Here we look at 7 elemental crystals. Their estimated Vickers hardness and bulk modulus were calculated in MACE 0.3.16 with MACE-MPA-0, and the table below shows the results.

| crystal | structure | estimated Vickers hardness (GPa) | bulk modulus (GPa) |
|---|---|---|---|
| Ge | R-3 | 4.7 | 66 |
| Si | Cmcm | 6.2 | 73 |
| C | diamond | 60.6 | 359 |
| Si | Ia-3 | 7.5 | 67 |
| C | Ia-3 | 79.0 | 387 |
| Si | diamond | 7.4 | 86 |
| C | R-3 | 68.5 | 421 |

As for the estimated Vickers hardness, the two ends of the range are marked by C (Ia-3) with 79.0 GPa and by Ge with 4.7 GPa. Crystals with a higher estimated Vickers hardness tend to have a higher bulk modulus as well. Contrary to this tendency, Si (Ia-3) has a higher estimated Vickers hardness than Si (Cmcm) (7.5 GPa against 6.2 GPa), while its bulk modulus is lower (67 GPa against 73 GPa). The 3 crystals that contain carbon have a mean estimated Vickers hardness of 69.4 GPa, while the others average 6.5 GPa.